## Effective hole mass and minimum direct gap across crystals that contain oxygen

Here are effective hole mass and minimum direct gap for 10 crystals that contain oxygen. None of these are measured. They were calculated with revPBE in VASP 6.6.1. The atomic positions and cells were first relaxed with PBEsol. Note on the mass column: it is taken from the formula, not from the calculations.

```
crystal     structure  mean atomic mass (u)  hole mass (mₑ)  minimum direct gap (eV)
KAuRe2O8          I-4                 61.37           4.164                      1.4
HfZn2GeO6          R3                 47.79           3.485                      3.1
KYPdO3           Imm2                 47.07           2.061                      1.0
GaInO3             Cm                 46.51           1.880                      1.4
HfZn2SiO6          R3                 43.33           3.008                      3.6
HfSiGe2O8        Cmm2                 39.99           1.619                      2.4
Ga2O3            R-3c                 37.49           1.411                      3.1
SiGe2SnO8        Cmm2                 35.00           1.387                      1.9
ScInSiGeO7         P1                 33.86           2.148                      3.5
Si3GeO8            P2                 23.74           1.055                      4.4
```

Compare effective hole mass and mean atomic mass. In most cases, the crystal with the larger effective hole mass also has the higher mean atomic mass. ScInSiGeO7 and HfSiGe2O8 are one exception. The effective hole mass of ScInSiGeO7 is larger (2.148 mₑ against 1.619 mₑ). But its mean atomic mass is lower (33.86 u against 39.99 u). The largest effective hole mass in the table belongs to KAuRe2O8. The smallest belongs to Si3GeO8.